# Properties of crystals that contain arsenic: effective hole mass, minimum direct gap and mean nearest-neighbour distance

The table below lists the effective hole mass, minimum direct gap and mean nearest-neighbour distance of 13 crystals that contain arsenic, calculated with LDA in GPAW.

```
crystal,structure,hole mass (mₑ),minimum direct gap (eV),mean nearest-neighbour distance (Å)
Al4As3P,P3m1,0.313,1.756,2.41
Al2Ga2AsP3,Pm,0.296,1.314,2.36
LiBeAs,P4/nmm,0.284,1.304,2.40
NaLi2As,Heusler,0.273,1.766,2.72
Mg2SiSnAs4,I-4,0.246,1.089,2.44
AlAs,zinc blende,0.235,1.974,2.44
GaBAsN,P-6m2,0.195,0.767,1.90
Al2GaBAs4,P-42m,0.185,0.980,2.24
Ga2AsP,Cm,0.157,1.051,2.37
Ga3AlAs4,P-43m,0.117,0.790,2.44
Ga4As3P,P-43m,0.106,0.755,2.40
Al4Bi2SbAs,P-42m,0.085,0.405,2.57
AlIn2As3,Imm2,0.069,0.342,2.49
```

At 0.313 mₑ, Al4As3P has the largest effective hole mass in the table, and AlIn2As3, at 0.069 mₑ, has the smallest. A larger effective hole mass tends to go with a larger minimum direct gap, although the relation is not strict. The tendency does not hold for Al2Ga2AsP3 and AlAs: Al2Ga2AsP3 has the larger effective hole mass of the two, 0.296 mₑ against 0.235 mₑ, but its minimum direct gap, 1.314 eV, is smaller than that of AlAs, 1.974 eV. Similarly, GaBAsN has a larger effective hole mass than Ga2AsP (0.195 mₑ and 0.157 mₑ, respectively), whereas its minimum direct gap is smaller, at 0.767 eV against 1.051 eV for Ga2AsP.